## Crystals that contain cobalt: degree of spin polarisation near the Fermi level, density of states near the Fermi level and Fermi velocity

The following table gives degree of spin polarisation near the Fermi level, density of states near the Fermi level and Fermi velocity for 9 crystals that contain cobalt. These are calculated values, obtained with VASP at the revTPSS level. Relaxed structures from r2SCAN served as the starting point for these calculations.

```
crystal           degree of spin polarisation (%)  DOS within 0.2 eV of the Fermi level (states/eV per atom)  mean Fermi velocity (×10⁵ m/s)
CoRu3 (Pmm2)                                    2                                                      0.983                            3.97
TiCo (CsCl type)                               68                                                      0.745                            3.87
CoCuRhIr (P3m1)                                 7                                                      0.894                            3.69
CoCuAgIr (P3m1)                                43                                                      0.835                            3.66
MnCo (CsCl type)                               83                                                      0.814                            3.49
CoRu (CsCl type)                                2                                                      1.768                            3.35
Co2NiPt (Pmmm)                                 67                                                      0.951                            3.21
CoNiCuIr (P3m1)                                38                                                      0.969                            3.11
AlCoCuIr (P3m1)                                12                                                      0.869                            2.55
```

A higher degree of spin polarisation near the Fermi level tends to go with a lower density of states near the Fermi level, although not in every case. Compare Co2NiPt with AlCoCuIr: degree of spin polarisation near the Fermi level 67 % against 12 %, density of states near the Fermi level 0.951 states/eV per atom against 0.869 states/eV per atom. Here the higher degree of spin polarisation near the Fermi level comes with a higher density of states near the Fermi level, contrary to the tendency. CoNiCuIr and CoCuRhIr are a further exception: CoNiCuIr has the higher degree of spin polarisation near the Fermi level (38 % against 7 %), yet its density of states near the Fermi level, at 0.969 states/eV per atom, is higher than that of CoCuRhIr at 0.894 states/eV per atom.